## Mean nearest-neighbour distance and Debye temperature for crystals of space group Pc

Calculated values of mean nearest-neighbour distance and Debye temperature follow for 8 crystals of space group Pc. Method: MACE-MPA-0. Program: MACE 0.3.16. Mean atomic mass is taken from the formula rather than calculated.

| crystal | mean nearest-neighbour distance (Å) | mean atomic mass (u) | elastic Debye temperature (K) |
|---|---|---|---|
| Zn2SiGeN4 | 1.8656 | 35.94 | 644.81 |
| TaNbN2 | 2.2180 | 75.47 | 546.75 |
| MnFeCoNi2 | 2.4751 | 57.42 | 470.74 |
| HfVO4 | 1.9424 | 48.90 | 450.27 |
| Zn2SiGeP4 | 2.3125 | 44.42 | 402.77 |
| ZrVS4 | 2.4469 | 45.07 | 337.95 |
| Zn2SiGeAs4 | 2.4256 | 66.40 | 291.18 |
| Zn2SiGeSb4 | 2.6272 | 89.81 | 205.05 |

The Debye temperature ranges from 205.05 K for Zn2SiGeSb4 to 644.81 K for Zn2SiGeN4. Crystals with a larger mean nearest-neighbour distance mostly have a lower Debye temperature. MnFeCoNi2 goes against this. Its mean nearest-neighbour distance is larger than that of Zn2SiGeP4 (2.4751 Å against 2.3125 Å), yet its Debye temperature is higher (470.74 K against 402.77 K).